**Table of distance to the site's neighbours and maximum gap near the Fermi level for point defects in crystals that contain sulfur**

Below are the distance to the site's neighbours and maximum gap near the Fermi level of 11 point defects in crystals that contain sulfur, all computed with rev-vdW-DF2 using VASP.

```
crystal    crystal structure                                                                defect  mean distance to neighbours (Å)  max. gap near the Fermi level (eV)
BPS4                    I222                       25% Ge, +2.4% biaxial strain in the (001) plane                           2.2275                               1.806
Ga3InSe3S               P3m1                                            Si-doped, cell of 32 atoms                           2.3288                               0.232
TiS3                  P2_1/m                                            Te-doped, cell of 32 atoms                           2.4024                               0.294
ZnPbS2                P6_3mc                                            Ag-doped, cell of 32 atoms                           2.4141                               0.924
WMoS4                  P-6m2  Nb-doped, +1.6% biaxial strain in the (0001) plane, cell of 24 atoms                           2.4508                               0.324
GeS                     Pnma                                                              6.25% Ag                           2.5284                               1.090
W2SeS3                    Cm                                            As-doped, cell of 36 atoms                           2.5472                               0.850
WMoTe3S                 P3m1                                            As-doped, cell of 24 atoms                           2.5663                               0.211
HfSnS4                 P-3m1                                            Bi-doped, cell of 24 atoms                           2.7152                               0.837
Ge4Se3S                   Pm                                                              8.33% Bi                           2.8264                               0.376
Ge4TeSe2S                 Pm                                            Bi-doped, cell of 32 atoms                           2.8421                               0.368
```

The distance to the site's neighbours says little about the maximum gap near the Fermi level in this set of crystals. Bi-doped Ge4TeSe2S tops the table in distance to the site's neighbours with 2.8421 Å, while BPS4 with 25% Ge is at the bottom with 2.2275 Å.